The following table contains calculated values of the maximum atomic spin moment, outward shift of the neighbours, defect formation energy and maximum shift of a host atom for 9 point defects in crystals that contain gallium. The calculations were performed in VASP with PBE.

| crystal | crystal structure | defect | max. spin moment of an atom (μB) | mean outward shift of neighbours (Å) | defect formation energy (eV) | max. shift of a host atom (Å) |
|---|---|---|---|---|---|---|
| Ga3InO6 | Cm | Ga vacancy (site 1 of 3), cell of 29 atoms | 0.542 | 0.309 | 8.61 | 0.77 |
| Ga3AlN4 | Cm | Al vacancy (site 1 of 2), cell of 31 atoms | 0.489 | 0.271 | 8.72 | 0.29 |
| Ga3SbAs2 | Imm2 | Sb-on-Ga antisite (next to 2 As and 2 Sb), cell of 30 atoms | 0.009 | 0.254 | 2.03 | 0.34 |
| MgAlGaO4 | Imma | Al vacancy, cell of 27 atoms | 0.392 | 0.252 | 11.62 | 0.28 |
| GaAlN2 | P-4m2 | Ga vacancy, cell of 31 atoms | 0.423 | 0.178 | 6.99 | 0.18 |
| Al2GaIn3N6 | Cm | In vacancy (site 1 of 3), cell of 35 atoms | 0.436 | 0.109 | 5.88 | 0.21 |
| GaInN2 | P3m1 | In vacancy, −1% biaxial strain in the (0001) plane, cell of 35 atoms | 0.491 | 0.067 | 5.54 | 0.25 |
| Ga2InN3 | P6_3mc | In vacancy, cell of 35 atoms | 0.491 | 0.065 | 5.42 | 0.21 |
| Al2GaInN4 | P-42m | In vacancy, cell of 31 atoms | 0.435 | 0.046 | 5.38 | 0.05 |

From these data, no systematic connection between maximum atomic spin moment and maximum shift of a host atom can be identified. Separating the 5 crystals that contain indium from the rest gives mean maximum atomic spin moments of 0.479 μB and 0.328 μB, respectively. At 0.542 μB, the maximum atomic spin moment of the Ga vacancy in Ga3InO6 is the largest in this set. That of the Sb-on-Ga antisite in Ga3SbAs2, at 0.009 μB, is the smallest. All defects considered are neutral. Their energies are given for atoms exchanged with the pure elements.